Results for crystals of space group Immm that contain nitrogen: lattice parameter b and lattice parameter a

For this report I calculated the lattice parameter b and lattice parameter a of 9 crystals of space group Immm that contain nitrogen with MACE-MPA-0+D3(BJ), using MACE, and the results are collected in the table.

| crystal | b (Å) | a (Å) |
|---|---|---|
| YAl4N5 | 4.38 | 2.965 |
| Sc3Al2N5 | 4.38 | 3.050 |
| YGa4N5 | 4.51 | 3.075 |
| Sc4InN5 | 4.52 | 3.199 |
| LuSc2N3 | 4.57 | 3.223 |
| YSc4N5 | 4.57 | 3.223 |
| YSc2N3 | 4.64 | 3.259 |
| YSc2In2N5 | 4.65 | 3.281 |
| YIn4N5 | 4.75 | 3.347 |

There is a rough trend in the table. The crystals with a larger lattice parameter a usually also have a larger lattice parameter b. I also looked at the series YAl4N5 2.965 Å, YGa4N5 3.075 Å, YIn4N5 3.347 Å. Here a single element is replaced by the next one down its group, and each replacement raises the lattice parameter a. I found the largest lattice parameter a for YIn4N5, at 3.347 Å, while the smallest belongs to YAl4N5, at 2.965 Å.